The following table gives minimum optical phonon frequency and entropy at 298 K for 11 crystals of space group Cmmm, as calculated by VASP at the PBEsol level.

| crystal | min. optical phonon at Γ (cm⁻¹) | entropy at 298 K (J/(K·mol of atoms)) |
|---|---|---|
| Al3Pt5 | 45.17 | 34.99 |
| Al3Ni5 | 127.17 | 25.24 |
| NbMo | 196.17 | 29.23 |
| TaMo3 | 97.23 | 29.93 |
| NbMo3 | 108.94 | 28.54 |
| TiAl2 | 220.61 | 22.36 |
| TaW3 | 96.44 | 33.21 |
| ScAlGa2N4 | 140.46 | 17.19 |
| Si3GeO8 | 200.38 | 9.54 |
| TiNbMo2 | 95.05 | 29.95 |
| TiMo | 175.26 | 30.32 |

Of all entries, TiAl2 has the highest minimum optical phonon frequency, at 220.61 cm⁻¹, and Al3Pt5 the lowest, at 45.17 cm⁻¹. In most cases, the higher the minimum optical phonon frequency, the lower the entropy at 298 K. TiMo and NbMo3 do not follow this tendency. The minimum optical phonon frequency of TiMo is higher (175.26 cm⁻¹ vs. 108.94 cm⁻¹), yet its entropy at 298 K is higher than that of NbMo3 (30.32 J/(K·mol of atoms) vs. 28.54 J/(K·mol of atoms)).